Young's modulus and bulk modulus computed for crystals that contain osmium

For 14 crystals that contain osmium we compute the Young's modulus and bulk modulus with PBEsol, using VASP, and collect the results in the table below.

```json
[
  {"crystal": "OsRe7", "structure": "P-6m2", "Young's modulus (GPa)": 526.5, "bulk modulus (GPa)": 408},
  {"crystal": "RuOs3Si4", "structure": "Im-3m", "Young's modulus (GPa)": 354.3, "bulk modulus (GPa)": 307},
  {"crystal": "ZrOs2", "structure": "P6_3/mmc", "Young's modulus (GPa)": 262.8, "bulk modulus (GPa)": 289},
  {"crystal": "Ti3RuOs2", "structure": "P-3m1", "Young's modulus (GPa)": 339.7, "bulk modulus (GPa)": 259},
  {"crystal": "Al4RuOs3", "structure": "Im-3m", "Young's modulus (GPa)": 317.6, "bulk modulus (GPa)": 247},
  {"crystal": "Al2Os", "structure": "I4/mmm", "Young's modulus (GPa)": 361.5, "bulk modulus (GPa)": 202},
  {"crystal": "Al8RuOs3", "structure": "Immm", "Young's modulus (GPa)": 349.4, "bulk modulus (GPa)": 197},
  {"crystal": "LuOs2Si2", "structure": "I4/mmm", "Young's modulus (GPa)": 221.6, "bulk modulus (GPa)": 193},
  {"crystal": "Al4RuOs", "structure": "C2/m", "Young's modulus (GPa)": 339.2, "bulk modulus (GPa)": 191},
  {"crystal": "YOs2Si2", "structure": "I4/mmm", "Young's modulus (GPa)": 230.9, "bulk modulus (GPa)": 184},
  {"crystal": "LiOsO3", "structure": "R3c", "Young's modulus (GPa)": 225.6, "bulk modulus (GPa)": 172},
  {"crystal": "OsSe2", "structure": "Pnnm", "Young's modulus (GPa)": 245.1, "bulk modulus (GPa)": 163},
  {"crystal": "Ca2OsH6", "structure": "Fm-3m", "Young's modulus (GPa)": 107.2, "bulk modulus (GPa)": 63},
  {"crystal": "SrCaOsH6", "structure": "F-43m", "Young's modulus (GPa)": 90.0, "bulk modulus (GPa)": 58}
]
```

The bulk modulus spans a range from 58 GPa for SrCaOsH6 to 408 GPa for OsRe7. As a rule, though not without exception, the crystals with the higher Young's modulus also show the higher bulk modulus.

Al8RuOs3 and ZrOs2 depart from the trend. With a Young's modulus of 349.4 GPa, Al8RuOs3 exceeds ZrOs2 (262.8 GPa), yet the bulk modulus of Al8RuOs3, 197 GPa, is lower than that of ZrOs2, 289 GPa. The tendency fails again for OsSe2 and LuOs2Si2. OsSe2 has the higher Young's modulus, 245.1 GPa against 221.6 GPa, while its bulk modulus of 163 GPa remains lower than the 193 GPa we find for LuOs2Si2.